Calculated values of change in volume per atom, density of states near the Fermi level and substitution energy across phosphorus-doped crystals that contain selenium

The table lists the change in volume per atom, density of states near the Fermi level and substitution energy of 6 phosphorus-doped crystals that contain selenium. We calculate all values with r2SCAN+D3(BJ) in the unnamed code.

```
crystal      crystal structure                     defect  change in volume (%)  DOS within 0.4 eV of the Fermi level (states/eV per atom)  substitution energy (eV)
TiMo3Te2Se6               Imm2  P-doped, cell of 24 atoms                 −0.14                                                      0.450                      1.19
TaSe2                    P-6m2  P-doped, cell of 36 atoms                 −0.32                                                      0.634                      1.44
NbWSe2S2                  P3m1  P-doped, cell of 24 atoms                 −0.55                                                      0.360                      1.66
NbWSeS3                     Cm  P-doped, cell of 24 atoms                 −0.55                                                      0.429                      1.59
Bi3Se4                    R-3m  P-doped, cell of 28 atoms                 −1.13                                                      0.323                      0.46
Zr3TiTe7Se                P3m1  P-doped, cell of 36 atoms                 −1.51                                                      0.339                      0.77
```

- The density of states near the Fermi level and the change in volume per atom follow a common trend: where the density of states near the Fermi level is higher, the change in volume per atom is usually larger too.
- The trend does not hold for P-doped TaSe2 and P-doped TiMo3Te2Se6. Although the density of states near the Fermi level of P-doped TaSe2 is higher (0.634 states/eV per atom against 0.450 states/eV per atom), its change in volume per atom is smaller (−0.32 % against −0.14 %).
- Of all entries, P-doped TaSe2 shows the highest density of states near the Fermi level, at 0.634 states/eV per atom, while P-doped Bi3Se4 shows the lowest density of states near the Fermi level, at 0.323 states/eV per atom.

We treat the defects as neutral and take the pure elements as the source and sink of the exchanged atoms.